### Table of defect formation energy, maximum shift of a host atom and outward shift of the neighbours for point defects in crystals that contain tin

Listed below are 6 point defects in crystals that contain tin with their defect formation energy, maximum shift of a host atom and outward shift of the neighbours. The values were calculated in UPET 0.3.1 at the PET-MAD-S 1.6 level.

```
crystal,crystal structure,defect,defect formation energy (eV),max. shift of a host atom (Å),mean outward shift of neighbours (Å)
SiSn,P3m1,"Sn vacancy (next to 4 Sn), cell of 23 atoms",1.01,0.543,-0.49
Si3GeSn,R3m,"Si vacancy (site 5 of 6), cell of 29 atoms",3.62,0.443,-0.14
Ge2SnTe2Se,P3m1,"Ge-on-Se antisite, cell of 24 atoms",1.66,0.128,-0.11
Si3Ge2Sn3C4,Cm,"Ge-on-Sn antisite (next to 4 C), cell of 36 atoms",0.81,0.104,-0.05
Si2Ge9Sn,P3m1,"Ge-on-Si antisite (site 1 of 2), cell of 36 atoms",-0.07,0.052,0.05
Ge7Sn,R3m,"Sn-on-Ge antisite (site 6 of 7), cell of 32 atoms",0.21,0.130,0.11
```

Where the defect formation energy was higher, the outward shift of the neighbours was usually smaller. The Si vacancy in Si3GeSn and the Sn vacancy in SiSn went against this. With a defect formation energy of 3.62 eV, the Si vacancy in Si3GeSn exceeded the Sn vacancy in SiSn, at 1.01 eV, yet the outward shift of the neighbours of the Si vacancy in Si3GeSn was −0.14 Å and thus larger than the −0.49 Å of the Sn vacancy in SiSn. The largest outward shift of the neighbours in the table, 0.11 Å, was found for the Sn-on-Ge antisite in Ge7Sn. The smallest, −0.49 Å, was found for the Sn vacancy in SiSn.

The defects were neutral, and their energies were for atoms exchanged with the pure elements.